Bulk modulus, minimum direct gap and Young's modulus of crystals that contain oxygen

Here are the bulk modulus, minimum direct gap and Young's modulus I got for 11 crystals that contain oxygen. All values were calculated in SIESTA with AM05. These results said nothing about whether each crystal can actually be made. Some of them exist only on paper.

```
crystal                    bulk modulus (GPa)  minimum direct gap (eV)  Young's modulus (GPa)
SrTiO3 (cubic perovskite)               186.0                    2.188                  297.6
Ba2ScTaO6 (P4/mmm)                      159.4                    1.139                  257.3
CsLiMoO4 (F-43m)                         36.1                    4.546                   24.4
Ga2CdO4 (I-4)                            68.8                    1.771                   65.9
SiO2 (rutile)                           285.8                    5.197                  497.0
RbIO4 (F-43m)                             9.4                    1.980                    8.4
AgAu3O2 (R-3m)                           87.0                    1.026                   28.4
Sr2TiSnO6 (Fm-3m)                       166.9                    3.171                  257.9
AlInO3 (R3m)                            185.1                    2.262                  223.8
ZrO2 (P4_2/nmc)                         198.8                    4.015                  211.6
MgCdO2 (P3m1)                           104.9                    0.824                   80.2
```

Crystals with a higher bulk modulus mostly had a higher Young's modulus as well. This did not hold for ZrO2 compared with Sr2TiSnO6. With a higher bulk modulus of 198.8 GPa against 166.9 GPa, ZrO2 still had a lower Young's modulus, 211.6 GPa against 257.9 GPa. The bulk modulus ranged from 9.4 GPa for RbIO4 up to 285.8 GPa for SiO2.